The following table contains calculated density and net spin moment per atom for 9 crystals that contain vanadium. All calculations used BLYP and were run in SIESTA.

```
crystal,structure,density (g/cm³),net moment per atom (μB)
HfVO4,Cmmm,6.910,0.17
Ti2TaVO8,Immm,5.614,0.17
NbVO4,Cmmm,4.987,0.32
V3CrO6,R3,4.838,0.12
VO2,P4_2/mnm,4.474,0.33
TiVO4,Cmmm,4.226,0.17
V2CuO6,C2/m,3.594,0.11
CsRbVF6,F-43m,3.455,0.11
K2VCS,P-6m2,2.364,0.31
```

For the crystals considered here, knowing the net spin moment per atom gives little indication of the density. The densities reported here may be slightly low, as BLYP usually yields volumes a little larger than measured. Calculations of this kind do not show whether all of these crystals can be made, and some of them exist only on paper.